Crystals with the zinc-blende structure, calculated band gaps

This page collects calculated band gaps for 12 crystals with the zinc-blende structure. The calculations used HSE06 in VASP 6.6.1. The crystal structures were relaxed beforehand with PBE. Mean atomic masses were not calculated. They were taken from the formulas.

```
crystal  band gap (eV)  mean atomic mass (u)
AlN              4.553                 20.49
MgS              4.443                 28.18
GaN              2.775                 41.87
ZrC              0.895                 51.62
NbP              0.000                 61.94
ZnSe             2.277                 72.18
CdS              2.059                 72.23
LaAs             2.033                106.92
TaAs             0.000                127.94
GaBi             0.000                139.35
BiSb             0.000                165.37
PbTe             1.029                167.40
```

On the whole, the band gap is smaller in crystals whose mean atomic mass is higher. An example against the trend: PbTe has a mean atomic mass of 167.40 u, NbP one of 61.94 u. The band gap of PbTe is 1.029 eV, which is larger than 0.000 eV for NbP.